Table of distance to the site's neighbours and change in volume per atom for point defects in crystals that contain germanium

The table below lists the calculated distance to the site's neighbours and change in volume per atom of 9 point defects in crystals that contain germanium, obtained with rev-vdW-DF2 in Quantum ESPRESSO.

| crystal | crystal structure | defect | mean distance to neighbours (Å) | change in volume (%) |
|---|---|---|---|---|
| GeSnS2 | Pmn2_1 | 25% Bi | 2.814 | 0.191 |
| ScGe2SbTe5 | P3m1 | 5% Bi | 3.015 | 0.079 |
| Ge2SeS | Pmn2_1 | 25% As | 2.567 | -0.195 |
| YGe2SbTe5 | P3m1 | Zn-doped, cell of 36 atoms | 3.145 | -0.411 |
| GeS | Pnma | 12.5% Al | 2.390 | -0.702 |
| GeBi2Te4 | R-3m | Sb-doped, cell of 28 atoms | 3.071 | -1.399 |
| Ge2As2Te5 | P-3m1 | 25% Si | 2.911 | -1.583 |
| GeSb2Te4 | R3m | Si-doped, cell of 28 atoms | 2.981 | -1.999 |
| Ge4TeSe2S | Pm | 25% Ga | 2.773 | -3.307 |

Comparing distance to the site's neighbours with change in volume per atom row by row, no consistent pattern appears. At the top of the range stands GeSnS2 with 25% Bi, with a change in volume per atom of 0.191 %. At the bottom stands Ge4TeSe2S with 25% Ga, with -3.307 %. Among the crystals, 6 contain tellurium. Their mean change in volume per atom is -1.437 %, while that of the others is -0.235 %.